**Calculated minimum direct gaps for crystals that contain selenium**

For 12 crystals that contain selenium, the minimum direct gaps below were calculated with PBE in Elk 10.4.9. Structure relaxation was done separately, with PBEsol. Mean atomic mass comes from the formula, not from the calculations.

\begin{tabular}{lrrr}
\hline
crystal & structure & minimum direct gap (eV) & mean atomic mass (u) \\
\hline
PbSe & rock salt & 0.3 & 143.09 \\
Pb4Se3S & P4/mmm & 0.2 & 137.22 \\
SiSe2 & P3\_121 & 1.6 & 62.01 \\
LiAgSe & half-Heusler & 0.3 & 64.59 \\
CdSe & zinc blende & 0.6 & 95.69 \\
FeSe2 & Pnnm & 1.0 & 71.26 \\
Cd2SeS & R3m & 0.7 & 83.96 \\
LaCuSeO & P4/nmm & 1.5 & 74.36 \\
BaLi2Se2 & I4/mmm & 1.6 & 61.83 \\
Rb2CaHfSe4 & C2/m & 1.0 & 88.17 \\
ZnCdSe2 & P3m1 & 0.8 & 83.93 \\
Cd3Te2Se & I-4m2 & 0.6 & 111.90 \\
\hline
\end{tabular}

Mean atomic mass and minimum direct gap mostly move in opposite directions here. Rb2CaHfSe4 runs against this: its mean atomic mass is higher than that of LiAgSe (88.17 u against 64.59 u), but its minimum direct gap is larger (1.0 eV against 0.3 eV).